The table lists change in volume per atom and distance to the site's neighbours for 7 point defects in crystals that contain selenium. All values were calculated at the r2SCAN+D3(BJ) level with VASP 6.6.1.

```
crystal,crystal structure,defect,change in volume (%),mean distance to neighbours (Å)
Hf2TeSe2S,P3m1,"P-doped, cell of 24 atoms",-1.70,2.52
HfTiSe4,P-3m1,6.25% Cl,-1.03,2.63
W2Se3S,P3m1,"N-doped, cell of 24 atoms",-1.14,2.01
SnSeS,P3m1,6.67% P,-0.31,2.61
GeSnSe3S,P3m1,"Bi-doped, cell of 24 atoms",4.27,2.85
TiSe2,CdI2 type,"Mg-doped, cell of 27 atoms",-0.06,2.65
NbMoSeS3,P3m1,"P-doped, cell of 24 atoms",-0.32,2.42
```

Bi-doped GeSnSe3S has the largest change in volume per atom here (4.27 %). P-doped Hf2TeSe2S has the smallest (-1.70 %). Where the distance to the site's neighbours is larger, the change in volume per atom is usually larger too. P-doped Hf2TeSe2S breaks the pattern when set beside N-doped W2Se3S. Its distance to the site's neighbours is larger (2.52 Å against 2.01 Å). Its change in volume per atom, however, is smaller (-1.70 % against -1.14 %).